# Summary: defect formation energy and maximum shift of a host atom of point defects in crystals that contain phosphorus

I calculated the defect formation energy and maximum shift of a host atom of 19 point defects in crystals that contain phosphorus with SevenNet-l3i5+D3(BJ), using SevenNet, and the values are collected below.

```
crystal      crystal structure                                                                          defect  defect formation energy (eV)  max. shift of a host atom (Å)
InP                zinc blende                                                F interstitial, cell of 33 atoms                         −2.62                           0.10
AlIn4Sb2P3                 R3m                               Al-on-In antisite (site 2 of 4), cell of 30 atoms                         −0.50                           0.19
AlGa2P3                   P3m1                               Al-on-Ga antisite (site 3 of 4), cell of 48 atoms                         −0.39                           0.02
In3As2P                   P3m1                                P-on-As antisite (site 1 of 2), cell of 24 atoms                         −0.06                           0.06
AlGaSbP                     Cm  Al-on-Ga antisite, −1.5% biaxial strain in the (10-10) plane, cell of 36 atoms                          0.04                           0.02
Al4SbAs2P                   Pm                                              As-on-P antisite, cell of 32 atoms                          0.25                           0.08
Al7GaAs4P4                Pmm2                               As-on-P antisite (next to 4 Al), cell of 32 atoms                          0.29                           0.08
NaPdPSe4                I4/mcm                                              P-on-Pd antisite, cell of 28 atoms                          1.08                           0.07
PI3                        R-3                                                     I vacancy, cell of 31 atoms                          1.48                           0.61
In3AsP2                  I-4m2                                                    As vacancy, cell of 29 atoms                          1.98                           0.53
Al4CdP4Se                  R3m                                               Al interstitial, cell of 41 atoms                          2.02                           0.27
Ga2In4As3P3                 Cm                                      In vacancy (site 4 of 4), cell of 23 atoms                          2.29                           0.53
In4PN3                   P-43m                                               In interstitial, cell of 33 atoms                          2.41                           2.14
Ga6Sb2As3P                Pmm2                                      Ga vacancy (site 3 of 6), cell of 23 atoms                          2.47                           0.33
Ga6As5P                   P3m1                                      As vacancy (site 5 of 5), cell of 35 atoms                          2.60                           0.96
Ga2AsP                     R3m                                                P interstitial, cell of 33 atoms                          2.60                           0.77
Ga5InP6                     Cm                                       P vacancy (site 3 of 6), cell of 23 atoms                          2.81                           0.50
In5AsP4                     Cm                                      In vacancy (site 4 of 5), cell of 29 atoms                          2.92                           0.23
LiPF6                      R-3             F vacancy, +3% biaxial strain in the (0001) plane, cell of 31 atoms                          4.07                           0.40
```

For the 6 crystals that contain aluminium, the maximum shift of a host atom averages 0.11 Å, while the others average 0.56 Å. Most crystals with a higher defect formation energy also have a larger maximum shift of a host atom. Compared with the I vacancy in PI3, the In vacancy in In5AsP4 has a higher defect formation energy (2.92 eV against 1.48 eV) and still a maximum shift of a host atom that is smaller (0.23 Å against 0.61 Å). The defects are neutral, and their energies refer to atoms exchanged with the pure elements.